### Crystals that contain gold and their formation energy, elastic constant C11 and bulk modulus

Here you find calculated formation energy, elastic constant C11 and bulk modulus for 12 crystals that contain gold. The method is PET-OMat-S, and the program is UPET 0.3.1.

| crystal | structure | formation energy (eV/atom) | C11 (GPa) | bulk modulus (GPa) |
|---|---|---|---|---|
| Ni2AuPtSi2 | P3m1 | −0.3089 | 230.38 | 138.3 |
| CuAu3 | Cu3Au type | −0.0332 | 157.63 | 138.2 |
| TiCu2Au | P4/mmm | −0.1097 | 147.50 | 135.5 |
| NiAuSn | I4/mmm | −0.1307 | 132.82 | 102.5 |
| AlGaAuP3 | P3m1 | −0.2422 | 125.65 | 78.8 |
| Cd3CoAgAu3 | P4mm | 0.0342 | 118.66 | 96.9 |
| AuPdSn2 | P3m1 | −0.3492 | 85.98 | 78.8 |
| In4CuAu | I422 | −0.0772 | 75.03 | 61.4 |
| In2Au | antifluorite | −0.2567 | 74.91 | 49.2 |
| InAuSn | half-Heusler | −0.1894 | 70.51 | 50.7 |
| ScAuTe2 | R3m | −0.6486 | 39.74 | 13.3 |
| K6InAuS4 | R-3 | −0.8469 | 21.81 | 15.2 |

Of all crystals in the table, Ni2AuPtSi2 has the highest elastic constant C11 (230.38 GPa). K6InAuS4 has the lowest elastic constant C11 (21.81 GPa). As a rule, a higher bulk modulus comes with a higher elastic constant C11. There may be exceptions. Compare Cd3CoAgAu3 (bulk modulus 96.9 GPa, elastic constant C11 118.66 GPa) with AlGaAuP3 (bulk modulus 78.8 GPa, elastic constant C11 125.65 GPa). Cd3CoAgAu3 has the higher bulk modulus, yet the lower elastic constant C11. The mean elastic constant C11 is 60.56 GPa for the 4 crystals that contain indium. It is 129.79 GPa for the remaining crystals.